### Bulk moduli of crystals with the cubic perovskite structure

We calculated the bulk moduli of 16 crystals with the cubic perovskite structure with LDA. The calculations were run in SIESTA 5.4.2. The results are in the table. The mean atomic mass follows from the formula alone. It is not a result of the calculations.

| crystal | bulk modulus (GPa) | mean atomic mass (u) |
|---|---|---|
| RbMgF3 | 89.12 | 33 |
| CsHgCl3 | 41.75 | 88 |
| SrGeS3 | 70.79 | 51 |
| LiTaO3 | 224.26 | 47 |
| CsCdCl3 | 42.19 | 70 |
| NaTaO3 | 223.08 | 50 |
| KCoF3 | 96.00 | 31 |
| PbTiO3 | 207.51 | 61 |
| CsNbO3 | 197.42 | 55 |
| BaNbO3 | 202.96 | 56 |
| NbPbO3 | 211.31 | 70 |
| BaWO3 | 228.00 | 74 |
| RbAgF3 | 82.95 | 50 |
| SrGeO3 | 188.50 | 42 |
| CsSbO3 | 125.01 | 61 |
| KTaO3 | 222.29 | 54 |

Looking at the mean atomic mass and the bulk modulus together, we find no clear relation between them. The highest bulk modulus belongs to BaWO3, with 228.00 GPa. The lowest bulk modulus belongs to CsHgCl3, with 41.75 GPa.